For 16 crystals of space group Cm, the Debye temperature, maximum zone-centre phonon frequency without LO shift and longitudinal speed of sound were calculated with PET-OMAD-S using UPET 0.3.1, and the results are collected in the following table.

```
crystal    elastic Debye temperature (K)  max. phonon at Γ, no LO shift (cm⁻¹)  longitudinal speed of sound (km/s)
SiPb2C                            157.16                                   753                               2.919
Ga7Sb4As3                         265.48                                   244                               4.136
TaNbSb2                           303.30                                   245                               4.678
ZnCd6S7                           229.33                                   306                               4.240
YScIn2N4                          535.01                                   571                               6.619
Nb4As3P                           417.59                                   376                               5.888
YAl2InN4                          402.57                                   720                               6.346
Sc4GaInN6                         678.52                                   635                               7.948
In4Sb2AsP                         211.53                                   296                               3.746
Mg4TeSe2S                         233.11                                   324                               4.418
AlGaIn4P6                         324.59                                   400                               5.156
Si3Ge7C2                          417.24                                   623                               5.816
In5AsP4                           277.83                                   332                               4.568
InB4P5                            680.21                                   749                               8.193
B6AsP5                            875.70                                   789                               9.724
Y2AlGa3N6                         474.27                                   707                               6.603
```

The longitudinal speed of sound and the Debye temperature broadly rise together. Where the longitudinal speed of sound is higher, the Debye temperature is usually higher too. A counterexample is provided by ZnCd6S7, whose longitudinal speed of sound of 4.240 km/s is higher than the 4.136 km/s of Ga7Sb4As3, while its Debye temperature of 229.33 K is lower than that of Ga7Sb4As3, which is 265.48 K.